# Exciton binding energy and refractive index at 589 nm with excitons across crystals that contain hafnium, as calculated

The exciton binding energy and refractive index at 589 nm with excitons shown for these 14 crystals that contain hafnium are calculated values, obtained with HSE06+BSE in VASP 6.6.1. Before these calculations, the crystal structures were relaxed with r2SCAN.

```
crystal,structure,binding energy of the lowest direct exciton (eV),"refractive index at 589 nm, with excitons"
HfZnF6,R-3,2.89,1.55
HfSi3O8,C2/m,0.66,1.92
HfSiO4,I4_1/amd,1.02,2.02
MgHfO3,R3c,0.82,2.05
Zr3HfO8,C222,0.57,2.06
Hf3SiO8,Immm,0.56,2.08
HfO2,Pbcn,0.63,2.09
HfGeO4,I4_1/a,0.44,2.11
ZrHf3O8,P1,0.64,2.28
Hf3N2O3,Cmcm,0.47,2.30
ZrHfO4,Pc,0.59,2.30
Zr3HfO8,P1,0.53,2.32
ZrHfO4,P-4m2,0.42,2.35
HfTi3O8,C222,0.50,2.43
```

At the top stands HfZnF6, whose exciton binding energy of 2.89 eV is the largest in the table. At the other end lies ZrHfO4 (P-4m2), at 0.42 eV. In most rows, exciton binding energy and refractive index at 589 nm with excitons pull in opposite directions: a larger exciton binding energy usually comes with a lower refractive index at 589 nm with excitons. ZrHf3O8 and Zr3HfO8 (C222) do not fit the pattern. The exciton binding energy of ZrHf3O8, 0.64 eV, is larger than that of Zr3HfO8 (C222), 0.57 eV, but its refractive index at 589 nm with excitons is higher: 2.28 versus 2.06.